Computed band gap, density and formation energy of selected crystals that contain cerium

The following 8 crystals that contain cerium were calculated with r2SCAN, using the unnamed code. For each crystal the table shows the band gap, density and formation energy.

```
crystal                band gap (eV)  density (g/cm³)  formation energy (eV/atom)
CeAl3 (Cu3Au type)             0.000             4.55                       −0.35
CeCo2Si2 (I4/mmm)              0.000             6.98                       −0.69
CePdSn (half-Heusler)          0.236             8.11                       −0.84
RbCeSeO (Pmm2)                 0.507             4.20                       −2.15
CeZr3O8 (Pm-3m)                2.415             6.48                       −3.66
Ce3ZrO8 (P4/mmm)               2.179             6.93                       −3.68
Ce3ZrO8 (Pm-3m)                2.171             6.93                       −3.68
Ce3ZrO8 (C2/m)                 2.212             6.93                       −3.68
```

Knowing the density of a crystal in this table tells you little about its band gap. Although the density of CeCo2Si2 (6.98 g/cm³) is close to that of Ce3ZrO8 (P4/mmm) (6.93 g/cm³), their band gaps differ clearly, at 0.000 eV and 2.179 eV.